**Defect formation energy and maximum shift of a host atom computed for arsenic vacancies**

The table lists 11 arsenic vacancies with their defect formation energy and maximum shift of a host atom. Every value comes from my MACE-MPA-0 calculations in MACE.

| crystal | crystal structure | defect | defect formation energy (eV) | max. shift of a host atom (Å) |
|---|---|---|---|---|
| Al4BiAs3 | P3m1 | As vacancy (site 1 of 3), cell of 31 atoms | 3.526 | 0.617 |
| La2AlCo2As | P4mm | As vacancy, cell of 23 atoms | 3.518 | 0.139 |
| Al4AsP3 | Pm | As vacancy (site 1 of 2), cell of 31 atoms | 3.292 | 0.420 |
| Al2AsP | P3m1 | As vacancy, cell of 35 atoms | 3.220 | 0.588 |
| Al2GaIn2As5 | R3m | As vacancy (next to 3 Al and 1 In), cell of 29 atoms | 2.861 | 0.996 |
| AlGaSbAs | R3m | As vacancy, cell of 27 atoms | 2.405 | 1.898 |
| AlAs | Imm2 | As vacancy, −1.6% biaxial strain in the (110) plane, cell of 31 atoms | 2.107 | 0.464 |
| Mg2AsBr | R3m | As vacancy, cell of 27 atoms | 1.934 | 1.270 |
| Fe2As | P4/nmm | As vacancy, cell of 23 atoms | 1.744 | 0.664 |
| Pd3Pb2As | R-3m | As vacancy, cell of 23 atoms | 1.488 | 0.158 |
| AlIn2AsP2 | P-3m1 | As vacancy, cell of 23 atoms | 0.051 | 0.085 |

The As vacancy in Al4BiAs3 comes out on top in defect formation energy at 3.526 eV, while the As vacancy in AlIn2AsP2 sits at the bottom with 0.051 eV. I looked for a trend between maximum shift of a host atom and defect formation energy, but the values look scattered.

I treated the defects as neutral and took the pure elements as the source and sink of exchanged atoms.